Values of lattice parameter c and Fermi velocity for 6 crystals of space group C2/m that contain rhodium. They were calculated in SIESTA 5.4.2 with PBE. Mean atomic mass does not depend on the calculations. The formula fixes it.

| crystal | c (Å) | mean atomic mass (u) | mean Fermi velocity (×10⁵ m/s) |
|---|---|---|---|
| CoAu2Rh | 4.8353 | 138.95 | 2.7 |
| RhIr3 | 4.7253 | 169.89 | 5.4 |
| CoNi2Rh | 4.4011 | 69.81 | 2.9 |
| CoPd2Rh | 4.6788 | 93.67 | 2.9 |
| CoRhIr2 | 4.6545 | 136.57 | 3.8 |
| CoPt2Rh | 4.7242 | 138.00 | 3.0 |

Lattice parameter c ranges from 4.4011 Å for CoNi2Rh to 4.8353 Å for CoAu2Rh. A higher mean atomic mass mostly goes with a larger lattice parameter c in this table. RhIr3 goes against this: its mean atomic mass is higher than that of CoAu2Rh (169.89 u against 138.95 u), yet its lattice parameter c is smaller (4.7253 Å against 4.8353 Å). Down one group: CoNi2Rh 4.4011 Å, CoPd2Rh 4.6788 Å, CoPt2Rh 4.7242 Å. The lattice parameter c rises at each step.